Crystals of space group C2/m: effective hole mass, effective electron mass and band gap

For 6 crystals of space group C2/m, we worked out the effective hole mass, effective electron mass and band gap. The method was r2SCAN+rVV10, and the program was VASP. The table shows the values. The structures used here come from an earlier relaxation with PBEsol. The mean atomic mass is fixed by the formula. The calculations do not change it.

```
crystal     hole mass (mₑ)  mean atomic mass (u)  electron mass (mₑ)  band gap (eV)
Pb7Bi4Se13            0.68                 138.0               0.160          0.704
Y6ScGaN8              0.44                  47.5               0.247          0.714
V2CdO6                1.13                  34.5               1.714          2.438
SiGe2SnO8             1.38                  35.0               0.277          2.545
Al2Ga2GeO8            2.91                  30.3               0.349          3.641
ScInSi2O7             2.80                  29.8               0.486          4.228
```

Of all the crystals, V2CdO6 has the largest effective electron mass (1.714 mₑ). Pb7Bi4Se13 has the smallest effective electron mass (0.160 mₑ). In most cases, a higher mean atomic mass goes with a smaller effective electron mass. There may be exceptions. Compare V2CdO6 with Al2Ga2GeO8. The mean atomic mass is higher for V2CdO6 (34.5 u) than for Al2Ga2GeO8 (30.3 u). But the effective electron mass of V2CdO6 (1.714 mₑ) is larger than that of Al2Ga2GeO8 (0.349 mₑ). A similar mean atomic mass does not mean a similar effective electron mass. V2CdO6 and SiGe2SnO8 have 34.5 u and 35.0 u for mean atomic mass. For effective electron mass they have 1.714 mₑ and 0.277 mₑ.